The following values of lattice parameter b, effective electron mass and transverse speed of sound were computed for 9 crystals of space group P2. All calculations were performed with PBE in VASP.

| crystal | b (Å) | electron mass (mₑ) | transverse speed of sound (km/s) |
|---|---|---|---|
| MgZnW2O8 | 5.7804 | 1.72 | 2.740 |
| Hf2SiSnO8 | 5.5766 | 1.65 | 3.286 |
| Zr3HfO8 | 5.7967 | 1.43 | 3.303 |
| Na6BiSbO8 | 6.7374 | 0.43 | 2.944 |
| HfSiGe2O8 | 5.3177 | 0.38 | 3.542 |
| HfSiGeSnO8 | 5.5261 | 0.32 | 3.708 |
| SiGe2SnO8 | 5.4269 | 0.23 | 4.331 |
| SiGe2PbO8 | 5.5006 | 0.17 | 3.382 |
| Al2Ga2SbAs2P | 5.8012 | 0.07 | 3.009 |

On the whole, a larger lattice parameter b is accompanied by a lower transverse speed of sound, though some exceptions occur. An exception to this is found in Al2Ga2SbAs2P and MgZnW2O8. The lattice parameter b of Al2Ga2SbAs2P is larger (5.8012 Å against 5.7804 Å), yet its transverse speed of sound is higher, at 3.009 km/s compared with 2.740 km/s. A mean transverse speed of sound of 3.741 km/s is obtained for the 4 crystals that contain germanium, and one of 3.056 km/s for the rest. The highest transverse speed of sound in the table is found for SiGe2SnO8, at 4.331 km/s, and the lowest transverse speed of sound for MgZnW2O8, at 2.740 km/s.